**Crystals that contain ruthenium: Fermi velocity, density and mean nearest-neighbour distance**

The Fermi velocity, density and mean nearest-neighbour distance given here for 20 crystals that contain ruthenium are results of PBE calculations carried out with Quantum ESPRESSO.

| crystal | mean Fermi velocity (×10⁵ m/s) | density (g/cm³) | mean nearest-neighbour distance (Å) |
|---|---|---|---|
| AlNiCuRu (F-43m) | 1.939 | 8.180 | 2.5459 |
| NbAlCoRu (P4mm) | 2.827 | 8.277 | 2.6113 |
| AlCoNiRu (F-43m) | 1.856 | 8.280 | 2.5199 |
| LiCrRu2 (Heusler) | 3.457 | 8.743 | 2.5253 |
| Fe2Ru (Fmmm) | 3.318 | 9.215 | 2.4871 |
| AlAgRhRu (F-43m) | 2.807 | 9.501 | 2.6792 |
| CoNi2Ru (F-43m) | 1.789 | 9.598 | 2.4979 |
| Cu3Ru (Pmmm) | 4.035 | 9.665 | 2.5124 |
| Co2NiRu (P4/mmm) | 2.434 | 9.785 | 2.5515 |
| NbRu (P4/mmm) | 4.428 | 10.066 | 2.7572 |
| HfRuSb (half-Heusler) | 4.197 | 10.339 | 2.7560 |
| CuRu (WC type) | 3.478 | 10.402 | 2.6367 |
| NiRu (CsCl type) | 4.027 | 10.690 | 2.5261 |
| RuMo (P4/mmm) | 5.878 | 11.044 | 2.7479 |
| AgRhRu2 (P3m1) | 3.972 | 11.578 | 2.6574 |
| Ru3Mo (Cu3Au type) | 4.870 | 11.634 | 2.7209 |
| AlCuIrRu (P4mm) | 2.651 | 11.866 | 2.5573 |
| RhRu3 (R-3m) | 5.484 | 12.162 | 2.6788 |
| TaRu (P4/mmm) | 4.799 | 14.670 | 2.7553 |
| TaCoIrRu (Pmmm) | 3.858 | 15.789 | 2.6916 |

The mean nearest-neighbour distance mostly increases along with the Fermi velocity. Cu3Ru does not follow this tendency. Compared with AlAgRhRu, it has the higher Fermi velocity (4.035 ×10⁵ m/s against 2.807 ×10⁵ m/s), but the smaller mean nearest-neighbour distance (2.5124 Å against 2.6792 Å).